Results for crystals that contain magnesium: elastic constant C11 and shear modulus

The table lists elastic constant C11 and shear modulus for 7 crystals that contain magnesium. I calculated every value with MACE-MPA-0, running MACE 0.3.16.

```
crystal             C11 (GPa)  shear modulus (GPa)
SrMgCuBi2 (P3m1)         51.5                 6.20
Mg2ZnHgTe4 (I-42m)       49.0                14.44
Mg2CdP2 (P-4m2)         112.5                28.82
Mg6Zn2BN (P4/mmm)       114.4                30.16
MgCdSi2P4 (I-4)         125.9                30.83
MgSc2O4 (R3m)           222.3                53.21
MgHfAl2O6 (P4/mmm)      348.2               118.63
```

Where the elastic constant C11 is higher, the shear modulus tends to be higher too. SrMgCuBi2 doesn't follow this. Its elastic constant C11 is higher than that of Mg2ZnHgTe4 (51.5 GPa against 49.0 GPa), yet its shear modulus, 6.20 GPa, is lower than the 14.44 GPa of Mg2ZnHgTe4. MgHfAl2O6 has the highest shear modulus in the table, at 118.63 GPa, and SrMgCuBi2 the lowest, at 6.20 GPa. Whether all of these crystals can be made is not something these calculations tell us. Some are known only on paper.